The table lists the Fermi velocities of 6 crystals that contain selenium, calculated with LDA (VWN) in FLEUR. These calculations were performed on structures that had already been relaxed at the r2SCAN+D3(BJ) level. The column for the mean atomic mass is derived from the chemical formula of each crystal.

```
crystal  structure  mean Fermi velocity (×10⁵ m/s)  mean atomic mass (u)
TiSe2          R3m                           1.801                    69
TiSeS         P3m1                           3.256                    53
HfTeSe        P3m1                           3.572                   128
TiSe2    CdI2 type                           3.642                    69
TiSe2         R-3m                           3.689                    69
MgSe2    CdI2 type                           4.004                    61
```

Among the listed crystals, the Fermi velocity of MgSe2 is highest and that of TiSe2 (R3m) is lowest, with 4.004 ×10⁵ m/s and 1.801 ×10⁵ m/s respectively. No clear relation between the Fermi velocity and the mean atomic mass is seen in this table. HfTeSe and TiSe2 (CdI2 type) have nearly the same Fermi velocity (3.572 ×10⁵ m/s and 3.642 ×10⁵ m/s), but clearly different values of the mean atomic mass (128 u and 69 u).